How crystals of space group R-3m compare in Poisson's ratio, elastic constant C11, shear modulus and elastic constant C13

Calculations with MACE-MPA-0+D3(BJ) in MACE 0.3.16 supply the Poisson's ratio, elastic constant C11, shear modulus and elastic constant C13 of 11 crystals of space group R-3m, which the following table sets side by side.

```
crystal	Poisson's ratio	C11 (GPa)	shear modulus (GPa)	C13 (GPa)
La2GeCl2	0.3049	70.0	13.6	16.04
RbKSn2O3	0.2084	73.0	18.1	6.13
Bi2Te3	0.3016	69.0	18.3	30.84
NaLaTe2	0.2342	60.6	18.3	16.84
Sn2TeS3	0.2835	65.5	21.3	27.09
Cs2MgS2O6	0.2826	109.1	23.0	25.97
Mg2TeSe	0.2499	105.2	36.4	38.74
Zn2GaIn3O8	0.3208	231.7	60.1	99.39
AlGaAg2O4	0.3265	252.5	60.9	72.12
Si4BiSb3O14	0.3379	349.9	84.5	168.96
ZrHf3O8	0.3149	392.4	107.4	215.51
```

Where the Poisson's ratio is higher, the elastic constant C13 tends to be higher too. The trend does not hold for La2GeCl2 and Mg2TeSe. The Poisson's ratio of La2GeCl2 (0.3049) exceeds that of Mg2TeSe (0.2499), while the elastic constant C13 of La2GeCl2 (16.04 GPa) is lower than the 38.74 GPa of Mg2TeSe. No crystal here has a Poisson's ratio above that of Si4BiSb3O14, 0.3379, and none falls below that of RbKSn2O3, 0.2084.